Overview of Debye temperature and density for crystals that contain phosphorus

The table below gives the Debye temperature and density of 11 crystals that contain phosphorus, all calculated with PET-OMat-S+D3(BJ) in UPET 0.3.1.

\begin{tabular}{lrrr}
\hline
crystal & structure & elastic Debye temperature (K) & density (g/cm³) \\
\hline
Al4As3P & R3m & 408.90 & 3.41 \\
Al3CuP2Se2 & P-4m2 & 384.95 & 3.65 \\
Al3In2AsP4 & R3m & 368.90 & 3.72 \\
Ga3InP4 & P-4m2 & 371.51 & 4.33 \\
AlIn2As2P & I-4m2 & 283.86 & 4.75 \\
In3AsP2 & Imm2 & 267.21 & 5.02 \\
AlGa7As6P2 & R3 & 356.45 & 5.24 \\
CsCdP & P4/nmm & 188.66 & 5.28 \\
Ga2B2Sb2AsP & Pm & 343.86 & 5.38 \\
In7Sb3As3P & P1 & 216.33 & 5.50 \\
Ag2BiPS4 & C2/m & 236.26 & 6.32 \\
\hline
\end{tabular}

The Debye temperature is highest for Al4As3P, at 408.90 K, and lowest for CsCdP, at 188.66 K. There is a general tendency for the density to be lower where the Debye temperature is higher. The trend breaks down for AlGa7As6P2 and AlIn2As2P. Although AlGa7As6P2 has the higher Debye temperature of the two (356.45 K and 283.86 K), its density is higher than that of AlIn2As2P (5.24 g/cm³ and 4.75 g/cm³). There's a further case with Ga2B2Sb2AsP and In3AsP2. Of the two, Ga2B2Sb2AsP has the higher Debye temperature, 343.86 K compared with 267.21 K, but its density of 5.38 g/cm³ is higher than the 5.02 g/cm³ of In3AsP2. The mean Debye temperature is 360.61 K for the 5 crystals that contain aluminium and 270.64 K for all the others.